### Point defects in crystals that contain sodium: defect formation energy, maximum shift of a host atom and maximum gap near the Fermi level

For 17 point defects in crystals that contain sodium, we calculated the defect formation energy, maximum shift of a host atom and maximum gap near the Fermi level with r2SCAN, using VASP. The results are collected in the table below.

```
crystal     crystal structure                                      defect  defect formation energy (eV)  max. shift of a host atom (Å)  max. gap near the Fermi level (eV)
BaNaZrNbO6              F-43m           Na interstitial, cell of 31 atoms                          1.01                          1.080                                2.86
KNaCl2                 P4/mmm            K interstitial, cell of 33 atoms                          1.81                          0.991                                5.47
NaCrS2                   R-3m                 S vacancy, cell of 27 atoms                          3.74                          0.042                                0.65
NaHO                   P2_1/m                 O vacancy, cell of 23 atoms                          3.80                          0.829                                4.05
NaAlI4                   Pnma   I vacancy (site 1 of 3), cell of 23 atoms                          2.85                          0.208                                1.50
NaSbO2                   C2/c                Na vacancy, cell of 31 atoms                          3.49                          0.303                                1.78
NaYbS2                   R-3m           Xe interstitial, cell of 29 atoms                          5.97                          2.202                                2.42
NaTlO2                   R-3m           Cu interstitial, cell of 29 atoms                          2.27                          0.689                                0.48
KNaNbSbO6               F-43m                Na vacancy, cell of 39 atoms                          4.58                          0.057                                3.15
NaLiTa2O6                  R3                Na vacancy, cell of 39 atoms                          5.70                          0.289                                4.94
NaHS                   P2_1/m            H interstitial, cell of 37 atoms                          2.06                          0.362                                2.15
NaTaN2                   R-3m                 N vacancy, cell of 27 atoms                          3.50                          0.163                                1.57
Na6BrClO2               Fm-3m         Br-on-Cl antisite, cell of 40 atoms                          0.20                          0.022                                2.66
Na3BN2                 P2_1/c            N interstitial, cell of 25 atoms                          2.40                          0.335                                1.32
Na3ClO                  Pm-3m           Li interstitial, cell of 41 atoms                          2.06                          0.484                                2.55
NaPSe2                   C2/m  Se vacancy (5-fold site), cell of 31 atoms                          1.95                          1.043                                0.65
KNa4Cl5                  R-3m            O interstitial, cell of 31 atoms                          1.28                          0.477                                3.95
```

At the top of the range in defect formation energy sits the Xe interstitial in NaYbS2 with 5.97 eV, and at the bottom the Br-on-Cl antisite in Na6BrClO2 with 0.20 eV. We see no clear connection between the maximum shift of a host atom and the defect formation energy among these crystals. The mean defect formation energy is 1.34 eV among the 4 crystals that contain chlorine and 3.33 eV among all others. The defect energies are given for neutral defects, with atoms exchanged with the pure elements.